# Results for point defects in crystals that contain lithium: maximum atomic spin moment and gap between filled and empty levels

The table below lists the maximum atomic spin moment and gap between filled and empty levels of 8 point defects in crystals that contain lithium, all calculated with PBE+D3 in CP2K. Structural relaxation was carried out separately, with PBE, ahead of these calculations.

```json
[
  {"crystal": "LiAlO2", "crystal structure": "P4_12_12", "defect": "12.5% N", "max. spin moment of an atom (μB)": 0.91, "gap between filled and empty levels (eV)": 0.978},
  {"crystal": "Li4SeS", "crystal structure": "R-3m", "defect": "14.3% As", "max. spin moment of an atom (μB)": 0.75, "gap between filled and empty levels (eV)": 0.355},
  {"crystal": "NaLi7O4", "crystal structure": "P-43m", "defect": "Cd-doped, cell of 48 atoms", "max. spin moment of an atom (μB)": 0.50, "gap between filled and empty levels (eV)": 0.097},
  {"crystal": "Li2AlGaTe4", "crystal structure": "I-4", "defect": "25% Br", "max. spin moment of an atom (μB)": 0.47, "gap between filled and empty levels (eV)": 0.019},
  {"crystal": "Li4AgF5", "crystal structure": "R-3m", "defect": "Pb-doped, cell of 40 atoms", "max. spin moment of an atom (μB)": 0.30, "gap between filled and empty levels (eV)": 0.000},
  {"crystal": "SrLiN", "crystal structure": "P4_2/mmc", "defect": "Sr interstitial, cell of 25 atoms", "max. spin moment of an atom (μB)": 0.00, "gap between filled and empty levels (eV)": 0.000},
  {"crystal": "LiGaS2", "crystal structure": "R3m", "defect": "Li vacancy, cell of 27 atoms", "max. spin moment of an atom (μB)": 0.27, "gap between filled and empty levels (eV)": 0.000},
  {"crystal": "LiAlS2", "crystal structure": "P3m1", "defect": "Al-on-S antisite (next to 3 Al and 1 Li), cell of 36 atoms", "max. spin moment of an atom (μB)": 0.36, "gap between filled and empty levels (eV)": 0.000}
]
```

The gap between filled and empty levels and the maximum atomic spin moment largely go together in this set: a larger gap between filled and empty levels usually comes with a larger maximum atomic spin moment.